# Density of states near the Fermi level, formation energy, volume per atom and density of crystals that contain antimony

For 17 crystals that contain antimony, the table gives the density of states near the Fermi level, formation energy, volume per atom and density as obtained from PBE+D3(BJ) calculations carried out with VASP.

| crystal | DOS within 0.2 eV of the Fermi level (states/eV per atom) | formation energy (eV/atom) | volume per atom (Å³) | density (g/cm³) |
|---|---|---|---|---|
| NbSbF (R3m) | 0.433 | -0.994 | 18.8 | 6.86 |
| VSbS4 (P3m1) | 0.518 | -0.497 | 19.9 | 4.19 |
| In2SbBr (P-6m2) | 0.437 | -0.136 | 40.8 | 4.39 |
| PtSb2 (I4/mmm) | 0.436 | -0.139 | 21.8 | 11.15 |
| Tl2BiSb (P4/mmm) | 0.460 | 0.013 | 29.5 | 10.39 |
| InAuSbCl (Pmn2_1) | 0.372 | -0.215 | 24.0 | 8.12 |
| AuSbPCl (P3m1) | 0.370 | 0.007 | 23.9 | 6.68 |
| B2SbN (Cmm2) | 0.236 | 0.639 | 14.9 | 4.39 |
| VSbAs2Br2 (P-6m2) | 0.441 | -0.194 | 24.4 | 5.48 |
| SnSb2P2I2 (R3m) | 0.558 | -0.048 | 26.9 | 5.99 |
| CuSbTe2 (Pmn2_1) | 0.549 | 0.091 | 24.3 | 7.54 |
| NbSbAs2Br2 (P-6m2) | 0.710 | -0.193 | 26.1 | 5.56 |
| Al2B2Sb3P (P-6m2) | 0.403 | 0.641 | 20.2 | 4.85 |
| Sb4As3I3 (Cm) | 0.147 | -0.140 | 30.3 | 5.99 |
| TaSbAs2Cl2 (P-6m2) | 0.512 | -0.205 | 20.8 | 6.95 |
| Sb2Te3 (C2/c) | 0.374 | -0.021 | 29.8 | 6.99 |
| GaSbTeSe2 (C2/m) | 0.309 | -0.235 | 25.5 | 6.21 |

Knowing the volume per atom of a crystal in this table tells us little about its formation energy. The formation energy ranges from -0.994 eV/atom for NbSbF to 0.641 eV/atom for Al2B2Sb3P.